Below are the volume per atom and band gap of 20 crystals that contain magnesium. They were calculated, not measured. The method was PBE, and the program was VASP 6.6.1. Unlike the other columns, the mean atomic mass is fixed by the formula.

| crystal | mean atomic mass (u) | volume per atom (Å³) | band gap (eV) |
|---|---|---|---|
| Mg6InSn (P4/mmm) | 47.4 | 22.7 | 0.00 |
| Mg2Zn3O5 (Cm) | 32.5 | 12.3 | 1.52 |
| Li4Mg8GaAg3 (Pm-3m) | 38.5 | 18.6 | 0.00 |
| Mg3Cd3Cu2O8 (Pmm2) | 41.6 | 11.4 | 0.00 |
| MgMnO2 (P3m1) | 27.8 | 12.9 | 0.00 |
| MgHg2Te2Se (Imm2) | 126.6 | 33.6 | 0.00 |
| MgHgS2 (P3m1) | 72.3 | 25.0 | 0.76 |
| Mg2ZnHgO4 (Imm2) | 47.3 | 11.8 | 0.00 |
| Ca2Li2Mg2O5 (P-3m1) | 20.2 | 10.9 | 4.02 |
| MgCdSn3Se5 (Cm) | 88.8 | 25.9 | 0.38 |
| MgZn2O3 (C222) | 33.8 | 12.3 | 1.46 |
| Mg2ZnCdTe4 (Pm) | 92.1 | 33.6 | 1.39 |
| Mg5TeS4 (I-4m2) | 37.7 | 25.0 | 1.64 |
| MgMn6Sn6 (P6/mmm) | 82.0 | 17.7 | 0.00 |
| Mg2ZnTl (F-43m) | 79.6 | 22.4 | 0.00 |
| MgCdGe2O6 (R3) | 37.8 | 10.9 | 2.28 |
| Mg6TeSe2S3 (P3m1) | 44.0 | 26.0 | 1.37 |
| Mg3ZnO4 (Cmmm) | 25.3 | 9.7 | 3.17 |
| MgIn2S4 (spinel) | 54.6 | 23.0 | 1.76 |
| Mg2AlTl (F-43m) | 70.0 | 23.1 | 0.00 |

Where the mean atomic mass is higher, the volume per atom is mostly larger too. MgMn6Sn6 and Mg6TeSe2S3 go against this tendency. MgMn6Sn6 has the higher mean atomic mass, 82.0 u against 44.0 u. Yet its volume per atom is smaller, 17.7 Å³ against 26.0 Å³. Mg2ZnHgO4 and Mg5TeS4 likewise contradict the tendency. Of the two, Mg2ZnHgO4 has the higher mean atomic mass (47.3 u versus 37.7 u). The volume per atom of Mg2ZnHgO4 (11.8 Å³) is still smaller than that of Mg5TeS4 (25.0 Å³). Taken together, the 8 crystals that contain oxygen average 11.5 Å³ in volume per atom. The remaining crystals average 24.7 Å³. The mean atomic mass is almost equal for Mg5TeS4 and MgCdGe2O6, at 37.7 u and 37.8 u. The volume per atom is not. It is 25.0 Å³ for Mg5TeS4 and 10.9 Å³ for MgCdGe2O6.